We calculated the volume per atom, density and effective electron mass of 14 crystals of space group Cm that contain sulfur with r2SCAN, using GPAW 26.7.0. The table shows the results.

| crystal | volume per atom (Å³) | density (g/cm³) | electron mass (mₑ) |
|---|---|---|---|
| Cd4TeSeS2 | 28.4 | 5.268 | 0.12 |
| Cd2SeS | 27.0 | 5.167 | 0.12 |
| Zn3HgSe2S2 | 22.6 | 5.688 | 0.13 |
| Bi2Sb2Te4SeS | 33.2 | 6.410 | 0.14 |
| ZnCd3S4 | 23.7 | 4.640 | 0.17 |
| Mg3ZnCd2Se3S3 | 24.6 | 3.915 | 0.19 |
| Mg2ZnCdS4 | 22.4 | 3.282 | 0.22 |
| Mg2ZnCdSeS3 | 23.3 | 3.582 | 0.22 |
| Ge2TeS | 24.6 | 5.154 | 0.23 |
| CaMg2CdS4 | 25.4 | 2.695 | 0.28 |
| Si2Sn2SO7 | 12.8 | 4.731 | 0.34 |
| Tl3AsSe2S | 29.2 | 7.138 | 0.36 |
| ZnPb3Se2S2 | 31.6 | 5.964 | 0.37 |
| Li2AsPS6 | 21.6 | 2.400 | 2.37 |

The density ranges from 2.400 g/cm³ for Li2AsPS6 to 7.138 g/cm³ for Tl3AsSe2S. Crystals with a larger volume per atom mostly have a higher density as well.

CaMg2CdS4 and Zn3HgSe2S2 break the pattern. The volume per atom is 25.4 Å³ for CaMg2CdS4 and 22.6 Å³ for Zn3HgSe2S2, yet the density of CaMg2CdS4, 2.695 g/cm³, is lower than the 5.688 g/cm³ of Zn3HgSe2S2. Mg2ZnCdSeS3 and Si2Sn2SO7 form another exception: Mg2ZnCdSeS3 has the larger volume per atom (23.3 Å³ against 12.8 Å³), but its density of 3.582 g/cm³ is lower than the 4.731 g/cm³ of Si2Sn2SO7. Density equals the mean atomic mass divided by the volume per atom. With the mass in u and the volume in Å³, multiplying by 1.6605 gives the density in g/cm³.